The table brings together 15 point defects in crystals that contain molybdenum and their density of states near the Fermi level and maximum shift of a host atom, every figure the result of a calculation with r2SCAN+D3(BJ), run in VASP.

\begin{tabular}{lrrrr}
\hline
crystal & crystal structure & defect & DOS within 0.4 eV of the Fermi level (states/eV per atom) & max. shift of a host atom (Å) \\
\hline
TiMoSe2S2 & P3m1 & S vacancy (next to 3 Ti), cell of 23 atoms & 0.219 & 0.68 \\
TaWMo2S8 & P3m1 & S vacancy (site 2 of 8), cell of 35 atoms & 0.136 & 0.36 \\
TiMoS4 & R3m & Mo interstitial, cell of 25 atoms & 0.275 & 0.19 \\
Nb2ReMoS8 & Pmm2 & Nb vacancy (site 2 of 2), cell of 23 atoms & 0.538 & 0.14 \\
Nb2WMoSe8 & Pmm2 & He interstitial, cell of 25 atoms & 0.407 & 0.13 \\
Ta2Mo2Se7S & P3m1 & Mo vacancy (site 1 of 2), cell of 35 atoms & 0.584 & 0.11 \\
TiWMoS6 & P3m1 & W vacancy, cell of 35 atoms & 0.356 & 0.10 \\
NbMo3Se8 & P-6m2 & Se vacancy (site 4 of 4), cell of 35 atoms & 0.265 & 0.10 \\
Ta2WMoS8 & Pmm2 & Ta vacancy (site 2 of 2), cell of 23 atoms & 0.471 & 0.09 \\
NbMoSe2S2 & P3m1 & S vacancy (next to 3 Mo), cell of 23 atoms & 0.418 & 0.08 \\
TiWMo2S8 & P-6m2 & H interstitial, cell of 37 atoms & 0.285 & 0.08 \\
NbWMo2Se8 & Pmm2 & Mo vacancy (site 1 of 2), cell of 23 atoms & 0.553 & 0.07 \\
NbWMo2S8 & Pmm2 & H interstitial, cell of 25 atoms & 0.183 & 0.04 \\
TaMoSe2S2 & R3m & Ta-on-Mo antisite, cell of 24 atoms & 0.437 & 0.03 \\
NbW2MoSe8 & P-6m2 & Mo-on-W antisite, cell of 36 atoms & 0.226 & 0.01 \\
\hline
\end{tabular}

As far as this table goes, the density of states near the Fermi level and the maximum shift of a host atom seem to be unrelated.